## Band gaps of crystals of space group P1 that contain tin

The band gaps below are computed values. We got them with SCAN in VASP, for 7 crystals of space group P1 that contain tin. Structures first, then these numbers. The structures were relaxed with PBEsol. The mean atomic mass isn't a calculated result. It follows straight from the formula.

| crystal | band gap (eV) | mean atomic mass (u) |
|---|---|---|
| Si2GeSnO8 | 3.8 | 31.29 |
| Zn4Si2GeSnN8 | 2.3 | 38.82 |
| Zn4SiGe2SnN8 | 2.0 | 41.60 |
| Si10Ge5Sn | 0.7 | 47.67 |
| Si5GeSn2 | 0.3 | 56.31 |
| AuPtGe5Sn3 | 0.0 | 111.13 |
| GeSnBi2Te5 | 0.0 | 138.59 |

Now compare the band gap with the mean atomic mass. A larger band gap mostly comes with a lower mean atomic mass.